The table lists the elastic constant C33, density, transverse speed of sound and mean nearest-neighbour distance of 10 crystals that contain magnesium, calculated with MACE-MPA-0 in MACE.

```
crystal	C33 (GPa)	density (g/cm³)	transverse speed of sound (km/s)	mean nearest-neighbour distance (Å)
YMgNO (P4/mmm)	394	4.67	4.948	2.26
Mg4SiGeSn2O12 (R3)	301	5.01	4.515	1.93
MgNbC2 (P4/mmm)	416	5.15	4.464	2.23
Mg2SeS (R-3m)	131	3.44	3.621	2.66
MgCdO2 (P4/mmm)	204	5.84	3.299	2.29
BaMgC2O6 (R-3m)	74	3.66	2.970	1.55
MgZn5O6 (P31m)	195	5.01	2.848	2.00
Mg2ZnHgO4 (P4/mmm)	173	6.82	2.635	2.26
BaMgGa (P4/nmm)	31	4.04	1.842	3.13
MgZn2HgTe4 (P-4m2)	52	5.49	1.689	2.74
```

MgNbC2 has the highest elastic constant C33 in the table (416 GPa), BaMgGa the lowest elastic constant C33 (31 GPa). Crystals with a higher elastic constant C33 mostly have a higher transverse speed of sound. The tendency fails for MgZn5O6 compared with Mg2SeS: elastic constant C33 195 GPa against 131 GPa, yet transverse speed of sound 2.848 km/s against 3.621 km/s, so its transverse speed of sound is lower despite its higher elastic constant C33. Mg2ZnHgO4 is also an exception: its elastic constant C33 is higher than that of BaMgC2O6 (173 GPa against 74 GPa), yet its transverse speed of sound, 2.635 km/s, is lower than the 2.970 km/s of BaMgC2O6.